Below are 6 crystals of space group P-3m1 with their volume per atom and density of states near the Fermi level. All values were calculated with LDA using VASP.

| crystal | volume per atom (Å³) | DOS within 0.2 eV of the Fermi level (states/eV per atom) |
|---|---|---|
| ZrTa2C3 | 11.34 | 0.29 |
| Co2NiSi6 | 12.40 | 0.21 |
| Ta3SiB2 | 13.23 | 0.36 |
| In2BAsP2 | 17.03 | 0.42 |
| Co2IrSi6 | 13.21 | 0.33 |
| Ti4Nb2CN | 13.43 | 0.94 |

The density of states near the Fermi level and the volume per atom mostly move together, so a higher density of states near the Fermi level usually means a larger volume per atom. Not every pair fits. The density of states near the Fermi level of ZrTa2C3 is higher than that of Co2NiSi6 (0.29 states/eV per atom against 0.21 states/eV per atom), and still the volume per atom of ZrTa2C3 is smaller (11.34 Å³ against 12.40 Å³). In2BAsP2 comes out on top for volume per atom with 17.03 Å³, while ZrTa2C3 sits at the bottom with 11.34 Å³.